# Crystals of space group I-4m2 that contain sulfur: band gap, formation energy, density and mean nearest-neighbour distance from calculation

Listed here are 15 crystals of space group I-4m2 that contain sulfur together with their band gap, formation energy, density and mean nearest-neighbour distance, which were obtained from PBEsol calculations in VASP 6.6.1.

| crystal | band gap (eV) | formation energy (eV/atom) | density (g/cm³) | mean nearest-neighbour distance (Å) |
|---|---|---|---|---|
| GeBi2Te2S2 | 0.00 | -0.09 | 7.063 | 2.81 |
| YGeSbS4 | 0.00 | -0.86 | 4.335 | 2.68 |
| In2GeTe2S2 | 0.00 | -0.19 | 5.942 | 2.66 |
| ScGeSbS4 | 0.00 | -0.79 | 4.095 | 2.59 |
| Hg5Se2S3 | 0.00 | -0.18 | 7.766 | 2.59 |
| Hg5TeS4 | 0.00 | -0.15 | 7.684 | 2.58 |
| Hg7Se2S5 | 0.00 | -0.18 | 7.712 | 2.57 |
| Cd5Se2S3 | 0.72 | -0.59 | 5.187 | 2.56 |
| DyNbS4 | 0.00 | -1.16 | 4.542 | 2.46 |
| LuNbS4 | 0.00 | -1.21 | 4.771 | 2.45 |
| ErNbS4 | 0.00 | -0.92 | 4.744 | 2.45 |
| Zn3Hg2SeS4 | 0.31 | -0.53 | 6.030 | 2.41 |
| Zn5Se2S3 | 1.62 | -0.75 | 4.715 | 2.36 |
| In2MoGeS8 | 0.00 | -0.23 | 2.427 | 2.27 |
| SnSeSN2 | 0.00 | 0.61 | 5.554 | 2.11 |

The lowest density is found for In2MoGeS8 (2.427 g/cm³), the highest density for Hg5Se2S3 (7.766 g/cm³). Moving to entries with a higher formation energy, one usually finds that the density is higher as well. This does not hold for In2MoGeS8 compared with LuNbS4. With a higher formation energy, -0.23 eV/atom versus -1.21 eV/atom, In2MoGeS8 nonetheless has a lower density, 2.427 g/cm³ versus 4.771 g/cm³. The series Zn5Se2S3 4.715 g/cm³, Cd5Se2S3 5.187 g/cm³, Hg5Se2S3 7.766 g/cm³ shows a steady rise of the density as one element is exchanged for those below it in its group. On average, crystals that contain mercury (4 of them) show a density of 7.298 g/cm³, and the others one of 4.852 g/cm³.